### Table of change in volume per atom and distance to the site's neighbours for point defects in crystals that contain oxygen

We calculated the change in volume per atom and distance to the site's neighbours of 10 point defects in crystals that contain oxygen with PBEsol in the unnamed plane-wave code, and the table summarizes the results.

| crystal | crystal structure | defect | change in volume (%) | mean distance to neighbours (Å) |
|---|---|---|---|---|
| ReO3 | P6_322 | 8.33% Nb, +1.5% biaxial strain in the (0001) plane | 0.671 | 1.97 |
| CaV2O5 | Pmmn | S-doped, cell of 32 atoms | 2.976 | 2.10 |
| MgTa2O6 | P4_2/mnm | P-doped, cell of 36 atoms | 3.419 | 2.39 |
| BiSeO | I4/mmm | As-doped, cell of 30 atoms | 0.085 | 2.34 |
| TaInO4 | P2/c | 3.12% P | 2.343 | 2.43 |
| ZnCoPt2O4 | P2/m | N-doped, cell of 32 atoms | 0.010 | 1.93 |
| Ta2O5 | Pmmn | 10% As | 9.334 | 2.54 |
| LiTaO3 | R3c | V-doped, cell of 70 atoms | -0.690 | 1.91 |
| SiO2 | P4_2/mnm | Be-doped, cell of 48 atoms | -0.056 | 1.82 |
| WO3 | P6/mmm | Ag-doped, cell of 24 atoms | 0.921 | 1.99 |

Of all the crystals listed, Ta2O5 with 10% As has the largest distance to the site's neighbours, at 2.54 Å. The smallest value belongs to Be-doped SiO2, at 1.82 Å. The change in volume per atom and the distance to the site's neighbours tend to go together in this table: a larger change in volume per atom usually comes with a larger distance to the site's neighbours. The trend does not hold for Ag-doped WO3 and As-doped BiSeO. The change in volume per atom is 0.921 % for Ag-doped WO3 and 0.085 % for As-doped BiSeO, while the distance to the site's neighbours is 1.99 Å and 2.34 Å respectively, so the distance to the site's neighbours of Ag-doped WO3 is smaller. If we separate out the 4 crystals that contain tantalum, their mean distance to the site's neighbours comes to 2.32 Å, against 2.02 Å for the rest.